Mean nearest-neighbour distance and formation energy of crystals that contain iron

This table holds calculated mean nearest-neighbour distance and formation energy of 11 crystals that contain iron. Method: SevenNet-l3i5, program: SevenNet 0.13.0.

```
crystal             mean nearest-neighbour distance (Å)  formation energy (eV/atom)
FeNi3 (Cu3Au type)                                2.502                      -0.086
FePdSn2 (P6/mmm)                                  2.730                      -0.224
SrFe2As2 (I4/mmm)                                 2.512                      -0.580
RbSrFe4As4 (C2/m)                                 2.518                      -0.420
InFe3Co3Ir (Pmmm)                                 2.521                       0.024
Fe7Ni (Fm-3m)                                     2.542                       0.008
FeCo7 (P-6m2)                                     2.455                      -0.020
FeCoNiPt (P2/m)                                   2.554                      -0.062
Mn3Fe9Co4 (Pmmm)                                  2.444                      -0.034
V4Fe4BiAs3 (P-43m)                                2.421                      -0.207
Fe2PdPt5 (Fmmm)                                   2.696                      -0.113
```

Of all crystals here, InFe3Co3Ir has the highest formation energy and SrFe2As2 the lowest. The mean nearest-neighbour distance does not follow the formation energy in any clear way here. Averaged over the 3 crystals that contain arsenic, the formation energy is -0.402 eV/atom. The remaining crystals average -0.063 eV/atom.